# Calculated minimum direct gap, density and lattice parameter a for crystals of space group P3m1 that contain carbon

The minimum direct gap, density and lattice parameter a of 9 crystals of space group P3m1 that contain carbon were calculated with LAK in VASP and are gathered in the table that follows. Unlike the other columns, the mean atomic mass comes from the formula alone and not from the calculations.

| crystal | minimum direct gap (eV) | density (g/cm³) | a (Å) | mean atomic mass (u) |
|---|---|---|---|---|
| SiC3 | 4.0 | 3.3 | 2.8295 | 16 |
| Si3GeC4 | 4.2 | 3.9 | 3.1323 | 26 |
| TiC | 0.6 | 4.3 | 3.2099 | 30 |
| Si3SnC4 | 3.3 | 4.4 | 3.2185 | 31 |
| TiSiC2 | 1.4 | 3.5 | 3.2191 | 25 |
| Si3PbC4 | 1.2 | 5.7 | 3.2526 | 42 |
| Si2PbC3 | 1.3 | 6.3 | 3.3151 | 50 |
| HfSiC2 | 1.5 | 7.2 | 3.3405 | 58 |
| ZrSiC2 | 1.3 | 4.4 | 3.3537 | 36 |

The largest lattice parameter a in the set belongs to ZrSiC2 (3.3537 Å), and the smallest belongs to SiC3 (2.8295 Å). On the whole, the lattice parameter a follows the mean atomic mass. Where the mean atomic mass is higher, the lattice parameter a is usually larger too. Among the crystals that break the pattern are TiC and TiSiC2, where a higher mean atomic mass for TiC (30 u against 25 u) goes with a smaller lattice parameter a (3.2099 Å against 3.2191 Å). Going down the group, the lattice parameter a rises without interruption, as the series Si3GeC4 3.1323 Å, Si3SnC4 3.2185 Å, Si3PbC4 3.2526 Å shows.